Calculated density and volume per atom of crystals of space group Fd-3m

Calculations with r2SCAN+SOC in the unnamed plane-wave code provided the density and volume per atom for the 12 crystals of space group Fd-3m in the following table. Mean atomic masses were obtained from the formulas, not from the calculations.

| crystal | mean atomic mass (u) | density (g/cm³) | volume per atom (Å³) |
|---|---|---|---|
| WMo | 139.9 | 14.72 | 15.783 |
| TaW | 182.4 | 18.07 | 16.764 |
| Nb | 92.9 | 8.23 | 18.747 |
| Sc2C | 34.0 | 3.19 | 17.675 |
| Ti2C | 35.9 | 4.47 | 13.347 |
| Zr2C | 64.8 | 6.17 | 17.456 |
| TiW | 115.9 | 11.99 | 16.043 |
| VW | 117.4 | 13.38 | 14.571 |
| Ta2C | 124.6 | 14.94 | 13.851 |
| NaIn | 68.9 | 4.66 | 24.567 |
| Nb2Hg2O7 | 63.5 | 8.07 | 13.079 |
| Ta | 180.9 | 16.21 | 18.532 |

On the whole, the mean atomic mass follows the density, with a higher density usually accompanied by a higher mean atomic mass. One case against the tendency: Nb2Hg2O7, with a higher density than NaIn (8.07 g/cm³ against 4.66 g/cm³), has a mean atomic mass of 63.5 u, which is lower than the 68.9 u of NaIn. More room per atom explains the result: NaIn has 24.567 Å³ per atom and Nb2Hg2O7 only 13.079 Å³, so NaIn is the less dense crystal despite its heavier atoms. Of all entries, TaW has the highest density (18.07 g/cm³) and Sc2C the lowest (3.19 g/cm³).